## The densities of states near the Fermi level of crystals that contain zirconium

Using VASP and RPBE, I worked out the densities of states near the Fermi level of 8 crystals that contain zirconium. The results are gathered in the table. All structures were first relaxed with PBE, and the calculations start from those. Unlike the other values, the mean atomic mass comes straight from the chemical formula.

| crystal | structure | mean atomic mass (u) | DOS within 0.2 eV of the Fermi level (states/eV per atom) |
|---|---|---|---|
| Ba2ZrHfTe6 | P-3m1 | 131 | 0.36 |
| ZrWS2 | Pmm2 | 85 | 0.55 |
| ZrTiCS | R3m | 46 | 0.39 |
| Sr2ZrNbO6 | P4/mmm | 46 | 0.26 |
| ZrHfCN | R3m | 74 | 0.25 |
| Ba2ZrTaO6 | P4/mmm | 64 | 0.20 |
| ZrTiSi2 | Pmc2_1 | 49 | 0.30 |
| Sr2ZrRuO6 | C2/m | 46 | 0.28 |

Of all the crystals in the table, ZrWS2 has the highest density of states near the Fermi level, 0.55 states/eV per atom. The lowest density of states near the Fermi level, 0.20 states/eV per atom, belongs to Ba2ZrTaO6. I looked for a link between the mean atomic mass and the density of states near the Fermi level in these crystals and did not find a clear one. Splitting the table in two, I get a mean density of states near the Fermi level of 0.25 states/eV per atom for the 3 crystals that contain oxygen and of 0.37 states/eV per atom for the rest.